## Calculated change in volume per atom and substitution energy of antimony-doped crystals

For 8 antimony-doped crystals I calculated the change in volume per atom and substitution energy with PBE, using VASP, and the following table sets out the results.

| crystal | crystal structure | defect | change in volume (%) | substitution energy (eV) |
|---|---|---|---|---|
| GaAs | zinc blende | Sb-doped, cell of 32 atoms | 1.528 | 0.552 |
| Sn2SeS3 | Ima2 | Sb-doped, cell of 24 atoms | 0.228 | 0.838 |
| SiGe | zinc blende | Sb-doped, cell of 32 atoms | 1.419 | 1.133 |
| CdPbTeSe | R3m | Sb-doped, cell of 28 atoms | -0.422 | 1.243 |
| Zr4Pt3RuSi4 | Pm | Sb-doped, cell of 24 atoms | 2.626 | 1.347 |
| MgZnO2 | P4/mmm | Sb-doped, +3% biaxial strain in the (001) plane, cell of 32 atoms | 3.584 | 3.695 |
| TaNbN2 | Cm | Sb-doped, cell of 24 atoms | 2.243 | 5.275 |
| Hf2NbN3 | P-3m1 | Sb-doped, cell of 24 atoms | 3.060 | 5.841 |

Broadly, I see substitution energy and change in volume per atom rising and falling together here, in the sense that a higher substitution energy tends to come with a larger change in volume per atom. I would point to Sb-doped CdPbTeSe and Sb-doped GaAs as a case that goes against this. Although Sb-doped CdPbTeSe has the higher substitution energy (1.243 eV, compared with 0.552 eV), its change in volume per atom (-0.422 %) is smaller than that of Sb-doped GaAs (1.528 %). The change in volume per atom ranges from -0.422 % for Sb-doped CdPbTeSe up to 3.584 % for Sb-doped MgZnO2.

Every defect considered is neutral, and I measure its energy against the pure elements as the source and sink of atoms.